Point defects in crystals that contain oxygen: maximum gap near the Fermi level and maximum atomic spin moment

Here we list 6 point defects in crystals that contain oxygen together with their maximum gap near the Fermi level and maximum atomic spin moment. The values are results of r2SCAN+D3(BJ) calculations that we run in the unnamed code. We relax the crystal structures with PBEsol before these calculations.

```
crystal    crystal structure                                      defect  max. gap near the Fermi level (eV)  max. spin moment of an atom (μB)
Mg2HfSiO6                 R3                  Ga-doped, cell of 40 atoms                                 5.5                             0.095
SiGeO4                C222_1                  In-doped, cell of 24 atoms                                 4.2                             0.182
SiGeSn2O8                 P2                  Al-doped, cell of 48 atoms                                 2.8                             0.104
Al3GaO6                   Cm  middle pair of N dopants, cell of 30 atoms                                 2.1                             0.615
ThHfSi2O8              I-4m2                   P-doped, cell of 36 atoms                                 1.7                             0.280
ZrTiO4                  Pmma            O interstitial, cell of 49 atoms                                 1.3                             1.167
```

As a rule, where the maximum atomic spin moment is larger, the maximum gap near the Fermi level is smaller. Compare In-doped SiGeO4 with Al-doped SiGeSn2O8: In-doped SiGeO4 has the larger maximum atomic spin moment, 0.182 μB against 0.104 μB, while its maximum gap near the Fermi level of 4.2 eV is larger than the 2.8 eV of Al-doped SiGeSn2O8. Of all crystals in the table, Ga-doped Mg2HfSiO6 has the largest maximum gap near the Fermi level (5.5 eV) and the O interstitial in ZrTiO4 the smallest (1.3 eV).